### Computed density, minimum optical phonon frequency and elastic constant C11 for a set of crystals of space group P3m1 that contain antimony

For each of 10 crystals of space group P3m1 that contain antimony, the density, minimum optical phonon frequency and elastic constant C11 given in the table were obtained from r2SCAN calculations carried out with the unnamed plane-wave code.

```
crystal      density (g/cm³)  min. optical phonon at Γ (cm⁻¹)  C11 (GPa)
AuPdSnSb              10.368                               62        133
GaIn5SbAs5             5.508                               26         92
In6Sb3As2P             5.457                               25         87
In4SbAs2P              5.378                               31         92
AlGa3In2Sb6            5.327                               27         89
Ga4SbAs2P              5.121                               43        129
GaAlSb2                4.846                               47        103
Al3Ga3SbAs5            4.576                               39        136
Al6Sb3As2P             3.820                               39        121
Al4SbAs2P              3.581                               51        132
```

- The data suggest a general tendency: where the elastic constant C11 is higher, the minimum optical phonon frequency is usually higher too.
- Al3Ga3SbAs5 and GaAlSb2 go against this tendency. Al3Ga3SbAs5 has the higher elastic constant C11 of the two (136 GPa against 103 GPa). Yet its minimum optical phonon frequency is lower: 39 cm⁻¹ against 47 cm⁻¹.
- Among the crystals in the table, Al3Ga3SbAs5 has the highest elastic constant C11, at 136 GPa, and In6Sb3As2P has the lowest elastic constant C11, at 87 GPa.

Calculations of this kind do not establish whether all of these crystals can be made, and some of them exist only on paper.